The formation energy and band gap reported here for 11 crystals that contain hafnium are calculated values. They were obtained with VASP, using r2SCAN+D3(BJ). The column for the mean atomic mass contains no calculated results, since this quantity is determined by the formula.

| crystal | formation energy (eV/atom) | mean atomic mass (u) | band gap (eV) |
|---|---|---|---|
| HfCl4 (P2/c) | -2.16 | 64 | 4.4 |
| HfS2 (P2_1/m) | -1.83 | 81 | 1.4 |
| Zr2HfTiSe8 (P2/m) | -1.50 | 87 | 0.3 |
| Hf2TeSe2S (Pm) | -1.49 | 112 | 0.3 |
| Hf3Te2Se2S2 (C2) | -1.47 | 113 | 0.5 |
| Hf2Te3S (C2/m) | -1.19 | 129 | 0.0 |
| ZrHfV2Se8 (C2/m) | -1.15 | 84 | 0.0 |
| HfSnSe3S (Pm) | -1.01 | 94 | 0.0 |
| HfTiSn2Se3S5 (Pm) | -1.01 | 72 | 0.0 |
| Hf2PtTe2Se4 (P3m1) | -0.98 | 125 | 0.0 |
| Hf2NbTe6 (P-31c) | -0.79 | 135 | 0.0 |

The formation energy is highest for Hf2NbTe6 (-0.79 eV/atom) and lowest for HfCl4 (-2.16 eV/atom). The band gaps and formation energies in the table are broadly anticorrelated: crystals with a larger band gap mostly show a lower formation energy. Counter to this tendency, the formation energy of Hf3Te2Se2S2 (-1.47 eV/atom) is higher than that of Zr2HfTiSe8 (-1.50 eV/atom), even though the band gap of Hf3Te2Se2S2 is larger (0.5 eV vs 0.3 eV).